Listed below are 12 crystals that contain carbon, each with its elastic constant C11, elastic constant C13 and formation energy, all calculated with PET-OMat-S as implemented in UPET.

| crystal | C11 (GPa) | C13 (GPa) | formation energy (eV/atom) |
|---|---|---|---|
| NbV4MoC6 (P-6m2) | 517.45 | 169.0 | −0.19 |
| TiSi2C3 (I-4m2) | 380.29 | 125.8 | −0.12 |
| Si4GeC5 (I-4) | 395.44 | 115.5 | −0.14 |
| ZrHf2TiC2N2 (P3m1) | 440.61 | 102.2 | −1.22 |
| ZnCN2 (R-3m) | 126.08 | 70.6 | −0.08 |
| TaSi2Ge2C (P3m1) | 116.14 | 70.3 | 0.30 |
| Si4GeSn3C8 (R3m) | 342.08 | 58.2 | 0.33 |
| Mg2Mn6CN (P4/mmm) | 177.36 | 57.8 | −0.13 |
| Si9C (R3m) | 163.35 | 49.5 | 0.18 |
| ScVInC (P-6m2) | 199.26 | 48.9 | −0.46 |
| TaSnPbC (P3m1) | 115.51 | 35.2 | 0.71 |
| Y2MgC2 (P-6m2) | 125.66 | 31.4 | 0.16 |

At the extremes of the table are TaSnPbC, whose formation energy of 0.71 eV/atom is the highest formation energy listed, and ZrHf2TiC2N2, whose formation energy of −1.22 eV/atom is the lowest formation energy. As a rule, though with some exceptions, the crystals with a higher formation energy are those with a lower elastic constant C11. Si4GeSn3C8 departs from this tendency. Its formation energy is higher than that of ZnCN2 (0.33 eV/atom against −0.08 eV/atom), yet its elastic constant C11 is higher (342.08 GPa against 126.08 GPa). Another such case is that of TiSi2C3 and ScVInC. The formation energy of TiSi2C3, −0.12 eV/atom, is higher than that of ScVInC, −0.46 eV/atom, whereas the elastic constant C11 of TiSi2C3 (380.29 GPa) is higher than that of ScVInC (199.26 GPa). The 3 crystals that contain nitrogen have a mean formation energy of −0.48 eV/atom, compared with 0.09 eV/atom for the remainder.